## Linear thermal expansion coefficient at 300 K, minimum optical phonon frequency and bulk modulus for a set of crystals that contain molybdenum

We used UPET 0.3.1 with PET-OMAD-S to calculate the linear thermal expansion coefficient at 300 K, minimum optical phonon frequency and bulk modulus of 11 crystals that contain molybdenum. The table shows the values.

| crystal | structure | linear thermal expansion at 300 K (×10⁻⁶/K) | min. optical phonon at Γ (cm⁻¹) | bulk modulus (GPa) |
|---|---|---|---|---|
| MoTeS | F-43m | 3.9 | 69.8 | 62.6 |
| WMoC2 | P-3m1 | 5.2 | 165.5 | 358.9 |
| NbWMo2 | Heusler | 5.2 | 179.9 | 243.7 |
| WMo3 | P4/mmm | 5.4 | 132.4 | 268.9 |
| NbMo | Cmmm | 6.0 | 175.4 | 202.3 |
| TaMo | Cmmm | 6.2 | 159.8 | 218.5 |
| IrMo | Pmma | 6.3 | 112.7 | 306.3 |
| PtMo | Pmma | 6.6 | 95.7 | 287.8 |
| AlMoB | Cmcm | 7.2 | 180.3 | 200.2 |
| MoP | NiAs type | 9.5 | 153.6 | 214.2 |
| Al2NiMo | Heusler | 11.6 | 177.2 | 160.7 |

The largest linear thermal expansion coefficient at 300 K in the table is that of Al2NiMo, 11.6 ×10⁻⁶/K. The smallest is that of MoTeS, 3.9 ×10⁻⁶/K. Across the table, the linear thermal expansion coefficient at 300 K does not predict the minimum optical phonon frequency in any clear way. Crystals that contain tungsten (3 of them) have a mean linear thermal expansion coefficient at 300 K of 5.3 ×10⁻⁶/K, compared with 7.2 ×10⁻⁶/K for the others.